Copper-doped crystals: calculated distance to the site's neighbours and change in volume per atom

The table lists the distance to the site's neighbours and change in volume per atom of 7 copper-doped crystals, calculated with PBEsol in the unnamed plane-wave code.

\begin{tabular}{lrrrr}
\hline
crystal & crystal structure & defect & mean distance to neighbours (Å) & change in volume (\%) \\
\hline
PtS & P4\_2/m & Cu-doped, cell of 32 atoms & 2.319 & -0.086 \\
GeO2 & P4\_12\_12 & Cu-doped, cell of 24 atoms & 1.810 & -0.155 \\
PdS & P4\_2/m & Cu-doped, cell of 32 atoms & 2.297 & -0.280 \\
MgGeAs2 & I-42d & Cu-doped, cell of 40 atoms & 2.333 & -0.639 \\
Co2PdSi6 & P-3m1 & Cu-doped, cell of 36 atoms & 2.385 & -1.052 \\
CdTe & zinc blende & Cu-doped, cell of 32 atoms & 2.559 & -2.282 \\
CdHg4Te5 & I-4m2 & Cu-doped, cell of 30 atoms & 2.551 & -2.566 \\
\hline
\end{tabular}

The distance to the site's neighbours and the change in volume per atom tend to run in opposite directions: a larger distance to the site's neighbours usually comes with a smaller change in volume per atom. The tendency fails for Cu-doped PtS and Cu-doped GeO2. Although Cu-doped PtS has the larger distance to the site's neighbours, 2.319 Å against 1.810 Å, its change in volume per atom of −0.086 % is larger than the −0.155 % of Cu-doped GeO2. The distance to the site's neighbours ranges from 1.810 Å for Cu-doped GeO2 to 2.559 Å for Cu-doped CdTe.